Here we collect calculated ionisation energy, electron affinity and minimum direct gap for 15 films with (11-20) faces. The calculations used r2SCAN and were run in the unnamed plane-wave code. We took the structures as relaxed with PBEsol and did not relax them again.

```
crystal	crystal structure	film	ionisation energy (eV)	electron affinity (eV)	minimum direct gap (eV)
SiGe2C(11-20)	P3m1	8.8 Å	4.635	4.5	0.2
GaIn3N4(11-20)	R3m	8.6 Å	5.346	4.7	0.7
Ga3AlAs4(11-20)	R3m	6.0 Å	5.314	4.9	0.7
Ga5AsP4(11-20)	R3m	5.8 Å	5.520	5.0	0.8
Sn(11-20)	R-3	7.0 Å, H-capped	4.868	3.9	1.0
GaInAs2(11-20)	R3m	8.3 Å	5.192	3.8	1.4
InCuSe2(11-20)	R3m	4.1 Å	5.415	3.9	1.5
Ge3Sn(11-20)	P3m1	8.3 Å, H-capped	4.780	3.4	1.5
CdSnO3(11-20)	R-3	11.0 Å	7.117	5.5	1.6
AlAgS2(11-20)	P3m1	12.2 Å	6.020	4.1	2.0
GaIn2As3(11-20)	P3m1	4.2 Å	5.372	3.5	2.0
Zn2CdHgS4(11-20)	P3m1	7.9 Å	6.189	4.0	2.2
Zn4Se3S(11-20)	R3m	7.9 Å	6.051	3.5	2.6
ZnS(11-20)	P6_3mc	9.5 Å	6.390	3.2	3.2
YAlO3(11-20)	R-3c	5.3 Å	6.620	2.0	4.7
```

The ionisation energy is highest for CdSnO3(11-20) (7.117 eV) and lowest for SiGe2C(11-20) (4.635 eV). Crystals with a higher ionisation energy mostly have a larger minimum direct gap as well, though this is a tendency and not a strict rule. The trend does not hold for GaIn3N4(11-20) and Ge3Sn(11-20). The ionisation energy is 5.346 eV for GaIn3N4(11-20) and 4.780 eV for Ge3Sn(11-20), while the minimum direct gap is 0.7 eV and 1.5 eV respectively, so the minimum direct gap of GaIn3N4(11-20) is smaller. The 3 crystals that contain zinc have a mean ionisation energy of 6.210 eV, compared with 5.517 eV for the others.